The table below lists the volume per atom and net spin moment per atom of 8 crystals that contain iridium, all calculated with PBE+U in VASP.

| crystal | structure | volume per atom (Å³) | net moment per atom (μB) |
|---|---|---|---|
| Mg2FeIrO6 | P2_1/c | 10.33 | 0.3 |
| MnIr3O4F6 | Fm-3m | 11.23 | 0.4 |
| Sr3V2IrO9 | C2/c | 12.62 | 0.1 |
| Ca7MnIr2O12 | R32 | 12.85 | 0.3 |
| Ba2VIrO6 | Fm-3m | 12.87 | 0.0 |
| Sr3CrIrO6 | R-3c | 13.81 | 0.0 |
| GdIn2Ir4Si4 | I-42m | 18.25 | 0.0 |
| Gd5Zn4Ir2 | Pbam | 22.72 | 3.3 |

The volume per atom is largest for Gd5Zn4Ir2 and smallest for Mg2FeIrO6, at 22.72 Å³ and 10.33 Å³ respectively. There is no clear trend linking the volume per atom to the net spin moment per atom in this set.